**Table of Fermi velocity and density of states near the Fermi level for crystals of space group R3m**

The table below lists the Fermi velocity and density of states near the Fermi level of 9 crystals of space group R3m, calculated with PBE in CP2K. The column with the mean atomic mass was not calculated in the simulations but taken from the formula of each crystal.

```
crystal  mean Fermi velocity (×10⁵ m/s)  mean atomic mass (u)  DOS within 0.2 eV of the Fermi level (states/eV per atom)
InBSbAs                           7.973                    81                                                       0.39
HfWCN                             6.476                    97                                                       0.31
HfTiNO                            5.026                    64                                                       0.45
CdRuAsP                           4.087                    80                                                       0.72
TiNbSiC                           4.071                    45                                                       0.61
TiWSiC                            3.875                    68                                                       0.73
In2BiP                            3.649                   117                                                       0.18
InCuSe2                           2.897                    84                                                       0.17
HfMoC2                            2.673                    75                                                       0.55
```

- On the whole, the density of states near the Fermi level falls as the mean atomic mass rises: where the mean atomic mass is higher, the density of states near the Fermi level is mostly lower.
- CdRuAsP and HfTiNO go against this tendency. The mean atomic mass is 80 u for CdRuAsP and 64 u for HfTiNO, so it is higher for CdRuAsP, but the density of states near the Fermi level of CdRuAsP is higher: 0.72 states/eV per atom compared with 0.45 states/eV per atom.
- TiWSiC is another exception. Its mean atomic mass of 68 u is higher than the value of 45 u for TiNbSiC, yet its density of states near the Fermi level, 0.73 states/eV per atom, is higher than that of TiNbSiC (0.61 states/eV per atom).

Whether all of these crystals can be made is not something these calculations can show. Some exist only as computed structures.